The table below lists the change in volume per atom, distance to the site's neighbours and density of states near the Fermi level of 9 point defects in crystals that contain carbon, all calculated with r2SCAN in VASP 6.6.1.

```
crystal	crystal structure	defect	change in volume (%)	mean distance to neighbours (Å)	DOS within 0.4 eV of the Fermi level (states/eV per atom)
ScTaC2	Pmmn	25% B	2.8	2.32	0.264
Nb2InC	P6_3/mmc	12.5% Cd	0.1	3.12	0.418
Hf2SiC	Imm2	25% Sn	4.4	2.37	0.589
NbC	rock salt	25% Cl	11.2	2.38	0.333
VWC2	Pmm2	6.25% B	0.6	2.20	0.663
Si5C	P2/m	O-doped, cell of 24 atoms	4.5	1.48	0.065
Ti10Ga6C	P-31m	10% Ta	0.5	2.70	0.778
ZrHfAl4C5	R3m	20% N	-2.7	2.04	0.079
Ge3C2S2	P3	Sb-doped, cell of 28 atoms	2.6	2.56	0.104
```

Knowing the distance to the site's neighbours of a crystal in this set tells you little about its change in volume per atom. At the top end of the change in volume per atom range sits NbC with 25% Cl with 11.2 %, and at the bottom end sits ZrHfAl4C5 with 20% N with -2.7 %.